For 16 crystals of 5 elements I calculated the effective electron mass, elastic constant C44 and band gap with PBEsol, running the calculations in VASP 6.6.1. The table lists the results.

| crystal | structure | electron mass (mₑ) | C44 (GPa) | band gap (eV) |
|---|---|---|---|---|
| MgHfZnSnO6 | R3 | 0.328 | 83.48 | 3.075 |
| K2BaMgP2O8 | P-3m1 | 0.452 | 38.94 | 5.413 |
| CsCdCO3F | P-6m2 | 0.380 | 15.76 | 1.400 |
| MgZnGeSnO6 | R3 | 0.249 | 57.58 | 2.311 |
| Cs3RbIBrCl2 | P4/mmm | 0.387 | 3.27 | 4.121 |
| ZrSiGeSnO8 | I-4m2 | 0.402 | 85.07 | 2.880 |
| Zn3CdSiSnO8 | R3m | 0.223 | 31.56 | 1.024 |
| BaSr2CaSb2O | I4mm | 0.187 | 19.15 | 0.790 |
| Na2InH4ClO4 | P4/nmm | 0.456 | 19.40 | 3.349 |
| CdCuAgSiS4 | I-4 | 0.168 | 30.81 | 0.905 |
| Na2GaH4ClO4 | P4/nmm | 0.436 | 22.73 | 4.124 |
| YScAlInO6 | R3 | 0.442 | 82.52 | 3.388 |
| RbAg3IBrCl2 | P4/mmm | 0.227 | 3.51 | 0.399 |
| Rb2KTaNb2O9 | P3m1 | 0.624 | 30.50 | 2.167 |
| Na2ScH4ClO4 | P4/nmm | 0.487 | 20.31 | 4.473 |
| LuScAlInO6 | R3 | 0.420 | 75.24 | 3.504 |

The elastic constant C44 ranges from 3.27 GPa for Cs3RbIBrCl2 up to 85.07 GPa for ZrSiGeSnO8. The band gap and the elastic constant C44 do not follow each other in any clear way here. With band gap values of 3.349 eV and 3.388 eV, Na2InH4ClO4 and YScAlInO6 are almost alike in this respect. Their elastic constant C44 values, 19.40 GPa and 82.52 GPa, are not.